### Elastic constant C12 and density of elemental crystals

For 8 elemental crystals, elastic constant C12 and density were calculated with AM05, using Quantum ESPRESSO.

```
crystal      C12 (GPa)  density (g/cm³)
Te (P3_121)       10.0              6.6
In (bcc)          44.0              7.4
Mn (fcc)         254.7              8.9
Cu (bcc)         174.7              9.4
Mo (bcc)         172.6             10.4
Ru (fcc)         258.8             12.6
Pt (fcc)         257.2             21.7
Ir (fcc)         260.8             22.9
```

The density and the elastic constant C12 tend to rise together: a higher density mostly comes with a higher elastic constant C12. Mo does not fit this trend. Its density is higher than that of Mn (10.4 g/cm³ against 8.9 g/cm³), yet its elastic constant C12 is lower (172.6 GPa against 254.7 GPa). The elastic constant C12 is highest for Ir, at 260.8 GPa, and lowest for Te, at 10.0 GPa.